Computed density of states near the Fermi level and maximum atomic spin moment of films with (10-10) faces

The density of states near the Fermi level and maximum atomic spin moment shown in the table for 11 films with (10-10) faces are not measured but computed, using r2SCAN as implemented in VASP. Before these calculations, the crystal structures had been relaxed with a different method, namely PBEsol.

```
crystal             crystal structure                     film  DOS within 0.2 eV of the Fermi level (states/eV per atom)  max. spin moment of an atom (μB)
MnSb(10-10)                 NiAs type                   13.8 Å                                                        0.4                             3.702
CoPdSn2(10-10)                  P-3m1                    3.4 Å                                                        0.6                             1.552
Ba2TiMnSe5S(10-10)                  –   12 Å, S at the surface                                                        0.2                             3.108
Ba2TiMnSe6(10-10)               P-3m1                    6.0 Å                                                        0.3                             3.060
Nb3MoN4(10-10)                      –  10 Å, Mo at the surface                                                        0.2                             1.176
Fe5Si2Ge3(10-10)                    –   7 Å, Si at the surface                                                        0.5                             2.594
CrTe(10-10)                 NiAs type                    7.0 Å                                                        0.2                             3.921
Mn3Ga(10-10)                        –   9 Å, Ga at the surface                                                        0.8                             3.433
MnPdGe(10-10)                   P-62m                   10.2 Å                                                        0.3                             3.955
AlCo(10-10)                      R-3m                    6.2 Å                                                        0.7                             1.553
Ta2VN3(10-10)                       –    8 Å, V at the surface                                                        0.4                             1.717
```

MnPdGe(10-10) stands out with a maximum atomic spin moment of 3.955 μB, the largest in the table, while the maximum atomic spin moment of Nb3MoN4(10-10), at 1.176 μB, is the smallest. The maximum atomic spin moment does not appear to follow the density of states near the Fermi level in any clear way for these crystals.